## Calculated densities of states near the Fermi level for crystals of space group Pm-3m

I ran PBE calculations in Quantum ESPRESSO on 10 crystals of space group Pm-3m, and the table below collects their densities of states near the Fermi level. The geometries come from an earlier relaxation with PBEsol. The mean atomic mass needs no calculation. It is fixed by the formula.

```
crystal	DOS within 0.2 eV of the Fermi level (states/eV per atom)	mean atomic mass (u)
Mn3PdN	0.74	57
BaCa3O	0.65	55
LaB6	0.13	29
ZrNb3N4	0.44	53
Cr3GaN	0.97	48
TiNb3N4	0.47	48
Ta3WC4	0.35	97
Zr4CN3	0.30	52
Hf4CN3	0.26	96
HfTa3C4	0.28	96
```

In this table, the density of states near the Fermi level and the mean atomic mass show no clear relation. The 4 crystals that contain carbon have a mean density of states near the Fermi level of 0.30 states/eV per atom. The others average 0.57 states/eV per atom. Of all entries, Cr3GaN shows the highest density of states near the Fermi level, 0.97 states/eV per atom. At the other end is LaB6, with 0.13 states/eV per atom.